Listed here are 14 hydrogen interstitials together with their maximum shift of a host atom and defect formation energy. The values were computed with SevenNet-0 in SevenNet.

| crystal | crystal structure | defect | max. shift of a host atom (Å) | defect formation energy (eV) |
|---|---|---|---|---|
| Li7Mg | P-6m2 | H interstitial, cell of 49 atoms | 0.10 | -0.6 |
| Co | I4/mmm | H interstitial, +2.4% biaxial strain in the (001) plane, cell of 28 atoms | 0.06 | -0.3 |
| B2CS | R3m | H interstitial, cell of 29 atoms | 0.70 | -0.1 |
| In2O3 | Ia-3 | H interstitial, cell of 41 atoms | 0.39 | 0.1 |
| In2CdO4 | spinel | H interstitial, cell of 29 atoms | 0.43 | 0.2 |
| YAs | rock salt | H interstitial, cell of 33 atoms | 0.07 | 0.3 |
| Zr2HfTiO8 | Cmm2 | H interstitial, cell of 25 atoms | 0.30 | 0.3 |
| Cd3As2 | P4_2/nmc | H interstitial, cell of 41 atoms | 0.71 | 0.3 |
| Cd5HgSe5S | R3 | H interstitial, cell of 25 atoms | 0.51 | 0.5 |
| Si3N4 | I-43d | H interstitial, cell of 29 atoms | 0.10 | 1.0 |
| Ba2TiNbO6 | P4/mmm | H interstitial, cell of 31 atoms | 0.15 | 1.0 |
| AlN | zinc blende | H interstitial, cell of 33 atoms | 0.16 | 1.3 |
| Zr3HfO8 | Pmm2 | H interstitial, cell of 25 atoms | 0.53 | 1.5 |
| SiO2 | P4_12_12 | H interstitial, cell of 25 atoms | 0.02 | 2.4 |

The maximum shift of a host atom ranges from 0.02 Å for the H interstitial in SiO2 to 0.71 Å for the H interstitial in Cd3As2. Within this set, the defect formation energy gives no clear indication of the maximum shift of a host atom. A mean maximum shift of a host atom of 0.55 Å is found for the 3 crystals that contain cadmium, and one of 0.23 Å for the others.

Energies are stated for neutral defects, where atoms are exchanged with the pure elements.